## Calculated values of band gaps for a set of crystals that contain zirconium

For this table we calculated the band gaps of 13 crystals that contain zirconium, using PBE as implemented in ABINIT 10.8.3. Structure relaxation was done in an earlier step, using LDA. Unlike the other columns, the mean atomic mass is worked out from the formula alone.

| crystal | structure | band gap (eV) | mean atomic mass (u) |
|---|---|---|---|
| ZrTaSi4 | Pmma | 0.0 | 64.1 |
| ZrTiTa2Si4 | Pmm2 | 0.0 | 76.7 |
| ZrTiW2Si4 | Pmm2 | 0.0 | 77.4 |
| ZrHfC2 | P4/mmm | 0.0 | 73.4 |
| ZrWSiN | R3m | 0.0 | 79.3 |
| Sr2ZrRuO6 | P4/mbm | 0.0 | 46.4 |
| ZrSi7C8 | P3m1 | 0.9 | 24.0 |
| Zr5SiN8 | I-4 | 1.6 | 42.6 |
| ZrO2 | fluorite | 3.4 | 41.1 |
| ZrO2 | P2_1/c | 3.7 | 41.1 |
| ZrHfO4 | Pc | 3.9 | 55.6 |
| ZrO2 | P4_2/nmc | 4.0 | 41.1 |
| ZrHfSi2O8 | I-4m2 | 5.0 | 37.8 |

- The 6 crystals that contain oxygen have a mean band gap of 3.3 eV. The others average 0.4 eV.
- There is a general trend in the table for the mean atomic mass to be lower where the band gap is larger.
- An example that goes the other way: the band gap of ZrHfO4 (3.9 eV) is larger than that of ZrSi7C8 (0.9 eV), and still ZrHfO4 has a higher mean atomic mass, 55.6 u compared with 24.0 u.